**A table of band gaps for crystals that contain yttrium**

For this exercise we take 13 crystals that contain yttrium and tabulate their band gaps, values that were calculated with LAK using VASP. We start from structures that had already been relaxed with r2SCAN. Note that the column for the mean atomic mass comes from the formula alone and not from the calculations.

```
crystal	mean atomic mass (u)	band gap (eV)
Y2MgO4 (I4/mmm)	38.02	3.720
K2YAuCl6 (Fm-3m)	57.68	2.795
Y2Sc2Ga2InN7 (Imm2)	44.29	1.712
YSc6GaN8 (P-1)	33.78	0.947
Y2TaN3O (Immm)	59.54	0.873
Y3Sc2AlN6 (P2/m)	38.97	0.855
YN (rock salt)	51.46	0.785
Y4Sb2Te3 (P-43m)	109.10	0.158
YAl2InAs4 (P4/mmm)	69.67	0.000
YPd2Sb2 (P4/nmm)	109.05	0.000
LuY (P-6m2)	131.94	0.000
LuYMg6 (P4/mmm)	51.21	0.000
Y2Zn17 (R-3m)	67.86	0.000
```

If we order the crystals by band gap, the mean atomic mass mostly decreases along the list, so a larger band gap tends to come with a lower mean atomic mass. K2YAuCl6 and Y3Sc2AlN6 go against this tendency. K2YAuCl6 has the larger band gap (2.795 eV against 0.855 eV), yet its mean atomic mass is higher: 57.68 u against 38.97 u.